## Formation energy, mean nearest-neighbour distance and density across crystals of space group Pm-3m

What follows is a table of 14 crystals of space group Pm-3m. The formation energy, mean nearest-neighbour distance and density in it were calculated at the MACE-MPA-0 level with MACE 0.3.16.

```json
[
  {"crystal": "Hf3SnO8", "formation energy (eV/atom)": -3.13, "mean nearest-neighbour distance (Å)": 2.20, "density (g/cm³)": 9.849},
  {"crystal": "ZrHf3O8", "formation energy (eV/atom)": -3.61, "mean nearest-neighbour distance (Å)": 2.20, "density (g/cm³)": 9.475},
  {"crystal": "PdCu3N", "formation energy (eV/atom)": 0.11, "mean nearest-neighbour distance (Å)": 2.10, "density (g/cm³)": 8.889},
  {"crystal": "CdNi3N", "formation energy (eV/atom)": -0.04, "mean nearest-neighbour distance (Å)": 2.10, "density (g/cm³)": 8.654},
  {"crystal": "Nb4CN3", "formation energy (eV/atom)": -0.81, "mean nearest-neighbour distance (Å)": 2.23, "density (g/cm³)": 7.973},
  {"crystal": "SnPb3S4", "formation energy (eV/atom)": -0.50, "mean nearest-neighbour distance (Å)": 2.99, "density (g/cm³)": 6.750},
  {"crystal": "Y4BiSb3", "formation energy (eV/atom)": -1.10, "mean nearest-neighbour distance (Å)": 3.13, "density (g/cm³)": 6.319},
  {"crystal": "Ga4PN3", "formation energy (eV/atom)": 0.19, "mean nearest-neighbour distance (Å)": 2.28, "density (g/cm³)": 6.199},
  {"crystal": "LaNd3S4", "formation energy (eV/atom)": -2.07, "mean nearest-neighbour distance (Å)": 2.89, "density (g/cm³)": 6.001},
  {"crystal": "GdB6", "formation energy (eV/atom)": -0.47, "mean nearest-neighbour distance (Å)": 1.84, "density (g/cm³)": 5.288},
  {"crystal": "Sr7CaTi8O24", "formation energy (eV/atom)": -3.29, "mean nearest-neighbour distance (Å)": 2.13, "density (g/cm³)": 4.833},
  {"crystal": "Li3BrO", "formation energy (eV/atom)": -1.78, "mean nearest-neighbour distance (Å)": 2.17, "density (g/cm³)": 3.027},
  {"crystal": "Li8Se3O", "formation energy (eV/atom)": -1.30, "mean nearest-neighbour distance (Å)": 2.34, "density (g/cm³)": 2.739},
  {"crystal": "Ca3SiO", "formation energy (eV/atom)": -1.53, "mean nearest-neighbour distance (Å)": 2.58, "density (g/cm³)": 2.520}
]
```

The density ranges from 2.520 g/cm³ for Ca3SiO up to 9.849 g/cm³ for Hf3SnO8. If you compare the density column with the mean nearest-neighbour distance column, there is no clear pattern between them in this set. Splitting the table helps here: 4 crystals contain nitrogen, with a mean density of 7.929 g/cm³, while the others average 5.680 g/cm³. The density hardly separates Y4BiSb3 (6.319 g/cm³) from Ga4PN3 (6.199 g/cm³), but the mean nearest-neighbour distance does: 3.13 Å for the first and 2.28 Å for the second.